The table below lists the density, volume per atom and formation energy of 11 crystals that contain molybdenum, as I calculated them with BEEF-vdW in VASP. I did not calculate the mean atomic mass. It follows directly from the formula of each crystal.

| crystal | structure | density (g/cm³) | volume per atom (Å³) | formation energy (eV/atom) | mean atomic mass (u) |
|---|---|---|---|---|---|
| TaPt2Mo5 | P-4m2 | 13.5 | 16.134 | -0.14 | 131.36 |
| AlCuMo | Imma | 7.4 | 13.859 | -0.16 | 62.16 |
| MoP2 | C2/m | 5.9 | 14.734 | -0.46 | 52.63 |
| Cu2Mo | P6/mmm | 9.2 | 13.365 | 0.28 | 74.35 |
| CoPtMo2 | I4/mmm | 12.9 | 14.333 | -0.10 | 111.48 |
| NbMo2Te4Se2 | P3m1 | 6.7 | 26.397 | -0.43 | 105.91 |
| MoSiC2 | P6_3mc | 5.2 | 11.745 | 0.26 | 37.01 |
| MoP | NiAs type | 7.2 | 14.558 | -0.59 | 63.46 |
| PtRhMo6 | Pm-3 | 11.6 | 15.694 | -0.03 | 109.21 |
| VMoSi4 | Cmme | 5.5 | 13.155 | -0.44 | 43.21 |
| AgPtMo2 | Pmm2 | 12.8 | 16.045 | 0.16 | 123.71 |

- Crystals with a larger volume per atom mostly have a higher mean atomic mass as well.
- I note MoP2 and Cu2Mo as one departure from the rule. The volume per atom of MoP2 (14.734 Å³) is larger than that of Cu2Mo (13.365 Å³), and still its mean atomic mass, 52.63 u, is lower than 74.35 u.
- The volume per atom of NbMo2Te4Se2, 26.397 Å³, is the largest in the table, and that of MoSiC2, 11.745 Å³, is the smallest.